## Computed change in volume per atom and distance to the site's neighbours for point defects in crystals that contain oxygen

We report here the change in volume per atom and distance to the site's neighbours of 13 point defects in crystals that contain oxygen, each calculated with SevenNet-0 in SevenNet.

| crystal | crystal structure | defect | change in volume (%) | mean distance to neighbours (Å) |
|---|---|---|---|---|
| SiO2 | C2 | N-doped, cell of 24 atoms | 1.10 | 1.711 |
| SnSiO4 | P2_1 | F-doped, cell of 24 atoms | 1.55 | 1.783 |
| Ba3SrNb2O9 | P-3m1 | Ge-doped, cell of 30 atoms | -2.68 | 1.851 |
| CaCu2O3 | Pmmn | Ga-doped, cell of 48 atoms | -0.02 | 1.959 |
| Ca2SiO4 | I4/mmm | Sb-doped, cell of 35 atoms | 5.83 | 1.998 |
| TaNbO5 | Pmm2 | 2.5% N | 0.34 | 2.037 |
| AlInO3 | R32 | Sn-doped, cell of 40 atoms | 0.13 | 2.126 |
| Ta2NiO6 | P4_2/mnm | Cr-doped, cell of 36 atoms | 0.62 | 2.147 |
| Mg4ZnO5 | C2/m | 12.5% Li | -1.06 | 2.175 |
| TaNO | P2_1/c | F-doped, cell of 24 atoms | 0.73 | 2.228 |
| BiVO4 | I4_1/a | Sn-doped, cell of 24 atoms | -3.44 | 2.316 |
| YTaO4 | C2/c | Lu-doped, cell of 24 atoms | -1.30 | 2.343 |
| SrAu2O4 | I4_1/a | Rb-doped, cell of 28 atoms | 3.00 | 2.874 |

No clear relation between distance to the site's neighbours and change in volume per atom is apparent in this table. The distance to the site's neighbours hardly distinguishes Sb-doped Ca2SiO4 (1.998 Å) from TaNbO5 with 2.5% N (2.037 Å), but the change in volume per atom does, at 5.83 % and 0.34 %.